# Calculated elastic constant C33 and minimum optical phonon frequency for crystals that contain silver

The table below lists the elastic constant C33 and minimum optical phonon frequency of 7 crystals that contain silver, all calculated with PET-OMAD-S in UPET 0.3.1.

```
crystal     structure  C33 (GPa)  min. optical phonon at Γ (cm⁻¹)
ZnAgPt6        P4/mmm     280.74                            76.90
InAgAu4            R3     183.01                            55.78
InAg2IN2        I-4m2     127.54                            53.87
Cu2AgAuSn2       I4mm     165.04                            50.17
MgAg2SnS4         I-4      70.12                            38.03
Ag3PS4          I-42m      77.26                            29.06
Rb3Ag3Bi2       P-6m2      17.09                           -63.94
```

Of all the crystals in the table, ZnAgPt6 has the highest minimum optical phonon frequency, at 76.90 cm⁻¹, and Rb3Ag3Bi2 has the lowest, at -63.94 cm⁻¹. There is a general tendency in the table for a higher elastic constant C33 to go along with a higher minimum optical phonon frequency. Compare Cu2AgAuSn2 and InAg2IN2: the elastic constant C33 is higher for Cu2AgAuSn2 (165.04 GPa, against 127.54 GPa), while the minimum optical phonon frequency is lower (50.17 cm⁻¹, against 53.87 cm⁻¹). In the table of phonon frequencies, a negative number marks an imaginary frequency. Such a value means that the structure is not stable in the form shown.